The table lists the gap between filled and empty levels and maximum atomic spin moment of 6 gallium-doped crystals. All values were calculated with HSEsol in VASP 6.6.1. The crystal structures were relaxed beforehand with r2SCAN.

```
crystal     crystal structure                             defect  gap between filled and empty levels (eV)  max. spin moment of an atom (μB)
SiO2                   P3_221         Ga-doped, cell of 27 atoms                                      0.29                               0.3
Zr3Ge3N8                   C2         Ga-doped, cell of 28 atoms                                      0.28                               0.3
TiO2                    Fd-3m         Ga-doped, cell of 24 atoms                                      0.00                               0.1
Si3Ge2SnN8                 C2         Ga-doped, cell of 28 atoms                                      1.13                               0.5
ZrTiP2Cl2                   –  Ga-doped, sheet, cell of 36 atoms                                      0.71                               0.2
KSnAs                  P6_3mc         Ga-doped, cell of 24 atoms                                      0.13                               0.2
```

The maximum atomic spin moment spans from 0.1 μB for Ga-doped TiO2 to 0.5 μB for Ga-doped Si3Ge2SnN8. A larger gap between filled and empty levels usually goes with a larger maximum atomic spin moment in this table. Not all pairs follow the trend. Ga-doped ZrTiP2Cl2 has a larger gap between filled and empty levels than Ga-doped Zr3Ge3N8 (0.71 eV vs. 0.28 eV). Its maximum atomic spin moment is smaller, though: 0.2 μB vs. 0.3 μB.